A table of lattice parameter c, transverse speed of sound, density and estimated Vickers hardness for crystals of space group Amm2 that contain phosphorus

We calculated the lattice parameter c, transverse speed of sound, density and estimated Vickers hardness of 11 crystals of space group Amm2 that contain phosphorus with SevenNet-l3i5, using SevenNet 0.13.0, and collected the results in the table below.

```
crystal,c (Å),transverse speed of sound (km/s),density (g/cm³),estimated Vickers hardness (GPa)
In4As3P,12.28,2.15,5.14,3.59
In4SbP3,12.31,2.28,4.83,3.80
AlIn3As3P,12.06,2.40,4.77,4.14
Al2In2As3P,11.83,2.57,4.36,4.37
Al3InAs3P,11.61,2.87,3.86,4.81
Al4As3P,11.33,3.14,3.32,4.95
Ga4SbP3,11.33,2.73,4.50,5.06
Al4SbP3,11.39,3.39,2.93,5.08
Al4AsP3,11.10,3.79,2.68,5.81
B4AsP3,9.24,4.27,3.56,9.79
B4SbP3,9.51,4.79,4.07,14.10
```

On the whole, the estimated Vickers hardness and the transverse speed of sound rise together, though not in every case. Compare Ga4SbP3 and Al3InAs3P. The estimated Vickers hardness is 5.06 GPa for Ga4SbP3 and 4.81 GPa for Al3InAs3P, so Ga4SbP3 has the higher estimated Vickers hardness. Still, its transverse speed of sound of 2.73 km/s is lower than the 2.87 km/s of Al3InAs3P.